## Results for crystals of space group Pmn2_1: effective electron mass and static permittivity

We report the effective electron mass and static permittivity of 9 crystals of space group Pmn2_1. All values were computed with r2SCAN in the unnamed code.

| crystal | electron mass (mₑ) | static relative permittivity |
|---|---|---|
| LiAgCl2 | 0.4 | 5.49 |
| Li3TaO4 | 0.7 | 6.13 |
| Li2ZnSiS4 | 0.3 | 7.03 |
| SiCN2 | 0.6 | 7.81 |
| ZnAg2SiS4 | 0.2 | 8.48 |
| Ca2Cl3F | 0.9 | 9.33 |
| ScInN2 | 0.3 | 11.75 |
| GaInP2 | 0.1 | 12.21 |
| Bi2IBrO2 | 0.6 | 31.18 |

Among these crystals, the effective electron mass is largest for Ca2Cl3F (0.9 mₑ). It is smallest for GaInP2 (0.1 mₑ). We find no clear trend between the effective electron mass and the static permittivity.